A table of elastic constant C33, elastic constant C44 and mean nearest-neighbour distance for crystals that contain germanium

The 7 crystals that contain germanium in the table were treated with PBE+D3(BJ) in VASP, and their elastic constant C33, elastic constant C44 and mean nearest-neighbour distance are given as calculated.

```json
[
  {"crystal": "GeO2", "structure": "P4_2/mnm", "C33 (GPa)": 508.7, "C44 (GPa)": 137, "mean nearest-neighbour distance (Å)": 1.895},
  {"crystal": "CoAg2GeO4", "structure": "P-3m1", "C33 (GPa)": 52.5, "C44 (GPa)": 3, "mean nearest-neighbour distance (Å)": 2.013},
  {"crystal": "GeS2", "structure": "I-42d", "C33 (GPa)": 50.3, "C44 (GPa)": 32, "mean nearest-neighbour distance (Å)": 2.238},
  {"crystal": "Ge2Se3S", "structure": "P3m1", "C33 (GPa)": 34.0, "C44 (GPa)": 11, "mean nearest-neighbour distance (Å)": 2.527},
  {"crystal": "CdGeBr6", "structure": "R3", "C33 (GPa)": 19.8, "C44 (GPa)": 5, "mean nearest-neighbour distance (Å)": 2.551},
  {"crystal": "GeSnSe2S2", "structure": "P3m1", "C33 (GPa)": 30.7, "C44 (GPa)": 11, "mean nearest-neighbour distance (Å)": 2.567},
  {"crystal": "GeSnSe3S", "structure": "P3m1", "C33 (GPa)": 32.1, "C44 (GPa)": 10, "mean nearest-neighbour distance (Å)": 2.609}
]
```

Crystals with a larger mean nearest-neighbour distance tend to have a lower elastic constant C33. One departure from this trend concerns GeSnSe3S and CdGeBr6. Although the mean nearest-neighbour distance of GeSnSe3S is larger (2.609 Å versus 2.551 Å), its elastic constant C33 is higher (32.1 GPa versus 19.8 GPa).